**The gap between filled and empty levels and maximum atomic spin moment of gold-doped crystals**

For 6 gold-doped crystals, the gap between filled and empty levels and maximum atomic spin moment were calculated with HSE06@PBE, using GPAW 26.7.0. The table collects the results. The geometries are those obtained by relaxing each crystal with r2SCAN.

| crystal | crystal structure | defect | gap between filled and empty levels (eV) | max. spin moment of an atom (μB) |
|---|---|---|---|---|
| BaZr2SnO6 | Pmm2 | Au-doped, cell of 40 atoms | 1.00 | 0.2 |
| Mg2ZnO3 | P-6m2 | Au-doped, cell of 48 atoms | 1.72 | 0.4 |
| MgSiO3 | C2/c | Au-doped, cell of 40 atoms | 2.09 | 0.5 |
| CaMgF4 | I4_1md | Au-doped, cell of 24 atoms | 2.61 | 0.6 |
| ZnF2 | rutile | Au-doped, cell of 24 atoms | 2.45 | 0.6 |
| Mg3ZnO4 | C2/m | Au-doped, cell of 32 atoms | 1.96 | 0.5 |

The gap between filled and empty levels and the maximum atomic spin moment tend to rise together: a larger gap between filled and empty levels usually comes with a larger maximum atomic spin moment.